Results for crystals of four elements: volume per atom and density

Calculations with PBEsol in the unnamed code were made for 16 crystals of four elements, and the volume per atom and density obtained from them are listed below. The column with the mean atomic mass did not come from the calculations but from the formulas.

```
crystal              volume per atom (Å³)  density (g/cm³)  mean atomic mass (u)
Zn2Sn2AsP3 (C2)                     22.93              4.9                  67.0
MnPtTeSe (Pmma)                     19.62              9.7                 114.1
EuMnCoAs2 (I-4m2)                   16.26              8.5                  83.1
Si4Ge2SnC3 (P3m1)                   14.45              4.7                  41.2
La3Ti2AlO9 (P4/mmm)                 11.55              6.6                  45.6
HfTi2Pb3O9 (Pmm2)                   13.17              8.7                  69.3
PtIr7SiGe7 (Cm)                     15.30             14.1                 129.8
Sc2GeTe2Se2 (C2)                    25.53              5.3                  82.2
Pb4Te2SeS (P4/mmm)                  30.46              8.1                 149.4
Ba4CdSnAs4 (Cm)                     32.06              5.6                 108.0
Cr3RuCN3 (P3m1)                      8.36              7.7                  38.9
Ba2Mn3As2O2 (I-4m2)                 18.09              6.3                  69.0
Ta4AlTe4Se4 (F-43m)                 24.57              8.2                 121.3
Al5In3Sb4As4 (Cm)                   28.41              4.6                  79.1
Ca2ZrHfO6 (Fm-3m)                   13.64              5.4                  44.6
ZrTiNb2B8 (Cmmm)                     9.16              6.2                  34.3
```

The values of the volume per atom spanned the range between Cr3RuCN3, with 8.36 Å³, and Ba4CdSnAs4, with 32.06 Å³. As a tendency, the volume per atom increased along with the mean atomic mass across the table. An exception was found in PtIr7SiGe7 and Al5In3Sb4As4. Although the mean atomic mass was higher for PtIr7SiGe7 (129.8 u) than for Al5In3Sb4As4 (79.1 u), the volume per atom of PtIr7SiGe7 was smaller: 15.30 Å³ against 28.41 Å³.